Data on germanium vacancies: maximum shift of a host atom and outward shift of the neighbours

The maximum shift of a host atom and outward shift of the neighbours of the 15 germanium vacancies in the following table are calculated values, obtained with Tersoff as implemented in LAMMPS 22 Jul 2025.

| crystal | crystal structure | defect | max. shift of a host atom (Å) | mean outward shift of neighbours (Å) |
|---|---|---|---|---|
| Si3Ge7 | Imm2 | Ge vacancy (site 2 of 4), cell of 29 atoms | 2.48 | -0.626 |
| Si3Ge | Cm | Ge vacancy (site 2 of 2), cell of 31 atoms | 0.81 | 0.135 |
| SiGe | Cm | Ge vacancy (site 2 of 4), cell of 31 atoms | 0.63 | -0.054 |
| Ge | R-3 | Ge vacancy (site 1 of 2), cell of 31 atoms | 0.60 | 0.220 |
| Si2Ge | Imm2 | Ge vacancy, cell of 29 atoms | 0.59 | -0.143 |
| Si5Ge3 | Pmm2 | Ge vacancy (site 1 of 2), +1.5% biaxial strain in the (001) plane, cell of 31 atoms | 0.23 | 0.218 |
| Si5Ge | P3m1 | Ge vacancy, cell of 23 atoms | 0.22 | 0.141 |
| Si3Ge5 | Cm | Ge vacancy (site 4 of 5), cell of 31 atoms | 0.21 | 0.140 |
| Si7Ge | P-43m | Ge vacancy, cell of 31 atoms | 0.20 | 0.205 |
| SiGe5 | R3 | Ge vacancy (site 6 of 6), cell of 23 atoms | 0.20 | 0.139 |
| SiGe2 | I4_1/amd | Ge vacancy, cell of 29 atoms | 0.18 | 0.149 |
| Si5Ge7 | P3m1 | Ge vacancy (site 5 of 7), cell of 47 atoms | 0.15 | 0.083 |
| SiGe3 | P-6m2 | Ge vacancy (next to 1 Ge and 3 Si), cell of 31 atoms | 0.15 | 0.148 |
| SiGe15 | Pm | Ge vacancy (site 1 of 15), cell of 31 atoms | 0.12 | 0.092 |
| SiGe9 | R3m | Ge vacancy (site 2 of 9), cell of 29 atoms | 0.12 | 0.116 |

At one end of the range stands the Ge vacancy in Ge, whose outward shift of the neighbours of 0.220 Å is the largest in the table, and at the other end the Ge vacancy in Si3Ge7, with -0.626 Å. Within this set, knowing the outward shift of the neighbours of a crystal says little about its maximum shift of a host atom.